## Crystals of space group P3m1 that contain tin: bulk modulus, basal-plane thermal expansion coefficient at 300 K, volume per atom and Debye temperature

The table lists 7 crystals of space group P3m1 that contain tin with their bulk modulus, basal-plane thermal expansion coefficient at 300 K, volume per atom and Debye temperature. All values come from PET-OMAD-S calculations run in UPET.

| crystal | bulk modulus (GPa) | basal-plane thermal expansion coefficient at 300 K (×10⁻⁶/K) | volume per atom (Å³) | elastic Debye temperature (K) |
|---|---|---|---|---|
| CaGaSnH | 45.41 | 17.41 | 19.5 | 281.4 |
| SrGaSnH | 41.98 | 13.99 | 21.2 | 269.0 |
| BaGaSnH | 39.57 | 13.41 | 23.2 | 244.4 |
| Si3Sn | 70.72 | 5.60 | 23.2 | 367.0 |
| Si2Sn | 64.78 | 3.42 | 24.4 | 329.7 |
| SiSn | 57.29 | 3.00 | 26.9 | 274.1 |
| Si5Sn | 75.46 | 2.00 | 22.1 | 404.6 |

- CaGaSnH has the largest basal-plane thermal expansion coefficient at 300 K here, 17.41 ×10⁻⁶/K. Si5Sn has the smallest, 2.00 ×10⁻⁶/K.
- The bulk modulus and the basal-plane thermal expansion coefficient at 300 K tend to go opposite ways. A higher bulk modulus usually comes with a smaller basal-plane thermal expansion coefficient at 300 K. There can be exceptions.
- CaGaSnH and BaGaSnH break the pattern. The bulk modulus of CaGaSnH is higher: 45.41 GPa against 39.57 GPa. But its basal-plane thermal expansion coefficient at 300 K is larger: 17.41 ×10⁻⁶/K against 13.41 ×10⁻⁶/K.
- 4 of the crystals contain silicon. Their average basal-plane thermal expansion coefficient at 300 K comes to 3.50 ×10⁻⁶/K. The other crystals average 14.94 ×10⁻⁶/K.
- In the series CaGaSnH 17.41 ×10⁻⁶/K, SrGaSnH 13.99 ×10⁻⁶/K, BaGaSnH 13.41 ×10⁻⁶/K, one element is swapped for the next one down its group. Each swap lowers the basal-plane thermal expansion coefficient at 300 K.